This table gives calculated minimum direct gaps for 16 crystals that contain germanium. The method is PW91, and the program is VASP 6.6.1. The crystal structures had been relaxed with PBEsol before these calculations. The mean atomic mass is not a calculated result. It follows directly from the formula.

| crystal | mean atomic mass (u) | minimum direct gap (eV) |
|---|---|---|
| Sc2GeTe2Se2 (Imm2) | 82 | 0.280 |
| Y2HfGeO7 (Cm) | 49 | 4.442 |
| TlAgGe2O6 (R-3) | 55 | 0.528 |
| Cs2GeCl6 (Fm-3m) | 61 | 2.197 |
| SiGeN2O (P2_1) | 29 | 3.862 |
| Ge2N2O (Cmc2_1) | 38 | 2.850 |
| SiGeO4 (P2_1/c) | 27 | 3.064 |
| Ge3N4 (P31c) | 39 | 2.324 |
| HgGeSe2 (Pmn2_1) | 108 | 0.512 |
| Ge3N4 (P6_3/m) | 39 | 1.984 |
| Sc2GeTe3Se (Imm2) | 89 | 0.247 |
| InAgGe2O6 (R-3) | 46 | 1.153 |
| Si2GeO6 (C222) | 25 | 4.737 |
| GeSnO4 (P2_1/c) | 43 | 1.156 |
| AlAgGe2O6 (R-3) | 38 | 2.063 |
| ScAgGe2O6 (R-3) | 39 | 2.188 |

In general, the minimum direct gap is smaller where the mean atomic mass is higher, though not in every case. The tendency does not hold for Y2HfGeO7 and AlAgGe2O6. The mean atomic mass of Y2HfGeO7 is higher (49 u against 38 u), but its minimum direct gap is larger (4.442 eV against 2.063 eV). Cs2GeCl6 and GeSnO4 also break the trend. The mean atomic mass of Cs2GeCl6 is higher (61 u vs. 43 u), but its minimum direct gap is larger (2.197 eV vs. 1.156 eV). The minimum direct gap ranges from 0.247 eV for Sc2GeTe3Se to 4.737 eV for Si2GeO6.